## Crystals that contain germanium: minimum optical phonon frequency and mean nearest-neighbour distance

Minimum optical phonon frequency and mean nearest-neighbour distance, calculated with PET-OMAD-S+D3(BJ) in UPET, for 17 crystals that contain germanium. Values are below. Mean atomic mass here is a formula value, not an output of the runs.

| crystal | min. optical phonon at Γ (cm⁻¹) | mean nearest-neighbour distance (Å) | mean atomic mass (u) |
|---|---|---|---|
| In4GeBi2Te (I-42m) | 17.1 | 2.7013 | 134.68 |
| OsGe (P2_13) | 87.3 | 2.4315 | 131.43 |
| ZnGeAs2 (I-42d) | 63.0 | 2.4141 | 71.96 |
| Hf2GeN4 (P2_1/m) | -107.8 | 1.9349 | 69.38 |
| Zn2SiGeAs4 (I-4) | 67.0 | 2.3740 | 66.40 |
| GeSn5N8 (Pm) | -148.1 | 1.9700 | 55.59 |
| SiGePbN4 (Pm) | 42.4 | 1.8662 | 51.99 |
| ZnGeP2 (I-42d) | 89.0 | 2.3149 | 49.99 |
| ZnGeN2 (R-3m) | 114.5 | 2.0627 | 41.51 |
| HfSi2GeO8 (Pm) | 124.0 | 1.8272 | 36.27 |
| SiGe5N8 (I-4) | 148.5 | 1.7993 | 35.95 |
| SiGe5N8 (R-3m) | 153.8 | 1.8936 | 35.95 |
| ZrSiGeN4 (Pm) | -79.4 | 1.8240 | 35.42 |
| GeO2 (I4_1/amd) | 196.0 | 1.8708 | 34.88 |
| Si3Ge3N8 (R-3m) | 223.3 | 1.8716 | 29.59 |
| Si2GeN4 (P2_1/m) | 132.5 | 1.7427 | 26.40 |
| Si7GeC8 (Pm) | 154.3 | 1.8779 | 22.83 |

Largest value of minimum optical phonon frequency is for Si3Ge3N8 (223.3 cm⁻¹). Smallest is for GeSn5N8 (-148.1 cm⁻¹). Most crystals here follow one pattern. The higher the minimum optical phonon frequency, the lower the mean atomic mass. A few break it. Not all pairs follow. For OsGe, minimum optical phonon frequency is 87.3 cm⁻¹ and mean atomic mass is 131.43 u. For ZrSiGeN4, minimum optical phonon frequency is -79.4 cm⁻¹ and mean atomic mass is 35.42 u. So the higher minimum optical phonon frequency comes with the higher mean atomic mass here. Negative values in the phonon table are imaginary frequencies. The structure is not stable in this form.